Lattice parameter b, formation energy and volume per atom in crystals of space group Pm that contain tin from calculations

The table below gives the lattice parameter b, formation energy and volume per atom for 9 crystals of space group Pm that contain tin. All numbers come from PBE+D3(BJ) calculations run in CP2K.

| crystal | b (Å) | formation energy (eV/atom) | volume per atom (Å³) |
|---|---|---|---|
| Ge5Sn2C5 | 3.33 | 0.697 | 16.292 |
| Sn4Te2SeS5 | 3.79 | −0.341 | 25.345 |
| Si2Ge3SnN8 | 3.09 | −0.291 | 12.348 |
| Sn4TeSe2S5 | 3.76 | −0.384 | 24.627 |
| SiGe5SnC5 | 3.27 | 0.687 | 14.151 |
| Si3Ge2SnN8 | 3.06 | −0.496 | 12.029 |
| CuAg5Sn2 | 4.73 | 0.024 | 17.925 |
| Si4GeSnC2 | 3.61 | 0.323 | 16.671 |
| Si5GeSnC5 | 3.14 | 0.262 | 12.377 |

Ge5Sn2C5 has a formation energy of 0.697 eV/atom. This is the highest formation energy in the table. Si3Ge2SnN8 has the lowest formation energy, at −0.496 eV/atom. The formation energy does not show a clear connection to the lattice parameter b here. Of the crystals in the table, 4 contain carbon. Their mean formation energy is 0.492 eV/atom. The mean formation energy of all others is −0.298 eV/atom.